Point defects in crystals that contain oxygen: calculated substitution energy, distance to the site's neighbours and gap between filled and empty levels

Here are the substitution energy, distance to the site's neighbours and gap between filled and empty levels I calculated for 7 point defects in crystals that contain oxygen, using vdW-DF3-opt1 as implemented in Quantum ESPRESSO 7.5.

| crystal | crystal structure | defect | substitution energy (eV) | mean distance to neighbours (Å) | gap between filled and empty levels (eV) |
|---|---|---|---|---|---|
| GeO2 | rutile | Te-doped, cell of 24 atoms | 4.52 | 2.097 | 0.689 |
| TiO2 | P4_2/mnm | Y-doped, cell of 24 atoms | 1.54 | 2.198 | 0.000 |
| InGaZnO4 | R3m | Ir-doped, cell of 49 atoms | 2.91 | 2.072 | 0.062 |
| Bi2SeO2 | I4/mmm | In-doped, cell of 25 atoms | −0.01 | 2.250 | 0.703 |
| SrTiO3 | I4/mcm | Mg-doped, cell of 40 atoms | 2.92 | 2.702 | 2.164 |
| HfO2 | P4_2/nmc | Te-doped, cell of 48 atoms | 8.78 | 2.167 | 3.556 |
| BaMoO4 | I4_1/a | W-doped, cell of 24 atoms | −0.68 | 1.789 | 4.051 |

No crystal in the table has a gap between filled and empty levels above that of W-doped BaMoO4, which is 4.051 eV, or below that of Y-doped TiO2, which is 0.000 eV. I looked for a link between the gap between filled and empty levels and the distance to the site's neighbours, but within this table there is none that stands out.

The defects considered are neutral, and the energies are for exchanging atoms with the pure elements.